This table gives the mean nearest-neighbour distance and electron affinity of 11 films with (001) faces as calculated with PBE in VASP.

```
crystal       crystal structure    film  mean nearest-neighbour distance (Å)  electron affinity (eV)
GeO2(001)              P4_2/mnm   5.8 Å                               1.8192                     5.8
TiO2(001)              I4_1/amd  12.1 Å                               1.9472                     4.8
ZnSnO3(001)                C2/m   7.7 Å                               1.9773                     6.0
HfO2(001)                P2_1/c   7.9 Å                               1.9925                     2.9
NaBiO2(001)                C2/c   7.2 Å                               2.2169                     3.0
KFeSe2(001)                C2/c   5.2 Å                               2.5386                     4.6
PbS(001)              rock salt   5.9 Å                               2.6989                     2.8
NaBiSe2(001)              Fd-3m   6.0 Å                               2.8112                     3.3
PbSe(001)             rock salt   9.3 Å                               3.0119                     3.7
NaSb(001)                P2_1/c  11.2 Å                               3.0570                     2.7
KNaTe(001)                 Pnma   9.4 Å                               3.1773                     1.7
```

Of all crystals in the table, ZnSnO3(001) has the largest electron affinity, at 6.0 eV, and KNaTe(001) the smallest, at 1.7 eV. In most pairs of crystals, the one with the larger electron affinity has the smaller mean nearest-neighbour distance.

The electron affinity of PbSe(001) is larger than that of HfO2(001), 3.7 eV compared with 2.9 eV, and still its mean nearest-neighbour distance is larger: 3.0119 Å for PbSe(001), 1.9925 Å for HfO2(001). Splitting the table into the 4 crystals that contain sodium and the rest gives mean electron affinity values of 2.7 eV and 4.4 eV.